The table below lists the density and lattice parameter a of 9 crystals of space group Pmm2 that contain carbon. All values were calculated with LDA in CP2K.

| crystal | density (g/cm³) | a (Å) |
|---|---|---|
| GeSn2C | 6.613 | 3.29 |
| Si3GeSnC3 | 4.821 | 3.28 |
| TiMoSnC | 6.748 | 2.98 |
| BAsC2 | 5.118 | 2.90 |
| Si4GeC3 | 3.498 | 2.79 |
| MgInP2C2 | 3.748 | 2.57 |
| MgGaP2C2 | 2.978 | 2.56 |
| MgZnP2C2 | 3.027 | 2.56 |
| BC2N | 3.546 | 2.51 |

Crystals with a larger lattice parameter a tend to have a higher density as well. MgGaP2C2 and BC2N run against this tendency. MgGaP2C2 has the larger lattice parameter a (2.56 Å against 2.51 Å), yet its density is lower (2.978 g/cm³ against 3.546 g/cm³). The lattice parameter a hardly separates GeSn2C (3.29 Å) from Si3GeSnC3 (3.28 Å). The density does, with 6.613 g/cm³ against 4.821 g/cm³.